## Crystals of four elements: band gap, mean nearest-neighbour distance and effective electron mass

I ran PBE+D3(BJ) calculations in VASP on 7 crystals of four elements, and the table below collects their band gap, mean nearest-neighbour distance and effective electron mass. The column for mean atomic mass is derived from each formula, not computed.

\begin{tabular}{lrrrrr}
\hline
crystal & structure & band gap (eV) & mean nearest-neighbour distance (Å) & mean atomic mass (u) & electron mass (mₑ) \\
\hline
LuAgTeSe & R3m & 1.0 & 2.8644 & 122.35 & 0.27 \\
Sb2SeSI2 & Pmc2\_1 & 1.3 & 2.7649 & 101.39 & 0.31 \\
ZnSnTeSe & R3m & 0.4 & 2.6505 & 97.67 & 0.33 \\
AlCuI3Br & Cm & 0.6 & 2.6419 & 91.86 & 0.65 \\
BiSbBr2O2 & Imma & 1.6 & 2.5355 & 87.09 & 0.39 \\
Ba2SnPbCl8 & P4mm & 3.1 & 2.8480 & 73.68 & 0.60 \\
Al4TeSeS2 & R3m & 0.3 & 2.4383 & 47.33 & 0.44 \\
\hline
\end{tabular}

As a rule, the mean atomic mass is lower where the effective electron mass is larger, with some exceptions. I note an exception in AlCuI3Br and Al4TeSeS2. The effective electron mass is 0.65 mₑ for AlCuI3Br and 0.44 mₑ for Al4TeSeS2, and the mean atomic mass is 91.86 u and 47.33 u, so the mean atomic mass of AlCuI3Br is higher.

Band gaps calculated with PBE+D3(BJ) are usually smaller than measured ones.